# Table of gap between filled and empty levels, maximum shift of a host atom, defect formation energy and outward shift of the neighbours for point defects in crystals that contain oxygen

Here we compare 8 point defects in crystals that contain oxygen. For each one the table gives the gap between filled and empty levels, maximum shift of a host atom, defect formation energy and outward shift of the neighbours. The values come from PBEsol calculations in VASP.

| crystal | crystal structure | defect | gap between filled and empty levels (eV) | max. shift of a host atom (Å) | defect formation energy (eV) | mean outward shift of neighbours (Å) |
|---|---|---|---|---|---|---|
| W3MoO12 | P4 | W vacancy (site 2 of 3), cell of 31 atoms | 0.047 | 1.77 | 17.4 | -0.5 |
| SiO2 | C2/c | Si vacancy (site 1 of 2), cell of 35 atoms | 0.510 | 0.54 | 7.5 | -0.1 |
| CaMgZnO3 | P3m1 | O vacancy (next to 3 Mg and 1 Zn), cell of 23 atoms | 1.153 | 0.29 | 5.3 | 0.0 |
| MgZn3O4 | Pm | O vacancy (site 4 of 4), cell of 31 atoms | 2.043 | 0.25 | 4.3 | -0.1 |
| Na2LiSbO4 | P-6m2 | O vacancy (next to 1 Sb), −1% biaxial strain in the (0001) plane, cell of 31 atoms | 0.103 | 0.17 | 1.3 | 0.0 |
| ZnCdO2 | P3m1 | Cd-on-Zn antisite (site 2 of 3), cell of 36 atoms | 0.000 | 0.22 | 0.8 | 0.2 |
| BaO2 | Immm | Ba vacancy, −1.6% biaxial strain in the (100) plane, cell of 23 atoms | 0.000 | 0.33 | 0.5 | 0.2 |
| HfTiO4 | P2_1/m | Hf-on-Ti antisite, cell of 24 atoms | 3.671 | 0.45 | -1.0 | 0.1 |

The outward shift of the neighbours and the defect formation energy tend to move in opposite directions. A larger outward shift of the neighbours usually goes with a lower defect formation energy. An exception is the Cd-on-Zn antisite in ZnCdO2 against the Hf-on-Ti antisite in HfTiO4: the Cd-on-Zn antisite in ZnCdO2 has the larger outward shift of the neighbours of the two (0.2 Å against 0.1 Å), yet its defect formation energy of 0.8 eV is higher than that of the Hf-on-Ti antisite in HfTiO4 (-1.0 eV). The defects are neutral. Their energies are for atoms exchanged with the pure elements.